We calculated the lattice parameter b, lattice parameter c and mean nearest-neighbour distance of 8 crystals of space group C222 with revTPSS in VASP 6.6.1. The results are collected in the table.

| crystal | b (Å) | c (Å) | mean nearest-neighbour distance (Å) |
|---|---|---|---|
| GeSn3O8 | 9.9774 | 5.621 | 1.987 |
| TiGe2O6 | 9.7512 | 6.065 | 1.751 |
| Ti2GeO6 | 9.7188 | 6.208 | 1.779 |
| Ge3SnO8 | 9.4319 | 5.434 | 1.929 |
| Ta2NbSi6 | 8.2486 | 6.564 | 2.567 |
| Ti2NbSi4Ge2 | 8.2351 | 6.597 | 2.553 |
| Ti2TaSi4Ge2 | 8.2278 | 6.589 | 2.550 |
| Ti2VSi4Ge2 | 8.1330 | 6.508 | 2.536 |

In this set, Ti2VSi4Ge2 has the smallest lattice parameter b, 8.1330 Å, and GeSn3O8 the largest, 9.9774 Å. The lattice parameter b and the lattice parameter c tend to run in opposite directions: a larger lattice parameter b usually comes with a smaller lattice parameter c. TiGe2O6 does not follow this tendency: its lattice parameter b is larger than that of Ge3SnO8 (9.7512 Å compared with 9.4319 Å), yet its lattice parameter c is larger (6.065 Å compared with 5.434 Å).